# Crystals of two elements: band gaps

For 9 crystals of two elements we calculated the band gaps with LDA, using Elk, and the results are collected in the following table. The calculations start from structures that had already been relaxed with r2SCAN+rVV10. Unlike the other columns, the mean atomic mass is not calculated here but taken from the formula.

| crystal | mean atomic mass (u) | band gap (eV) |
|---|---|---|
| SiC (P-6m2) | 20.0 | 1.768 |
| MgS (Cmcm) | 28.2 | 2.696 |
| NiO2 (CdI2 type) | 30.2 | 0.708 |
| GaS (R-3m) | 50.9 | 1.343 |
| Se2C (rutile) | 56.7 | 2.080 |
| SnO (Pmn2_1) | 67.4 | 1.340 |
| AuO2 (Fmmm) | 76.3 | 0.000 |
| HfS2 (CdI2 type) | 80.9 | 0.858 |
| PbSe (rock salt) | 143.1 | 0.225 |

The band gap spans from 0.000 eV for AuO2 to 2.696 eV for MgS. Crystals with a higher mean atomic mass mostly have a smaller band gap. Not every pair fits. Se2C has a mean atomic mass of 56.7 u and NiO2 one of 30.2 u, so the mean atomic mass of Se2C is higher, but the band gap of Se2C is larger: 2.080 eV, compared with 0.708 eV for NiO2.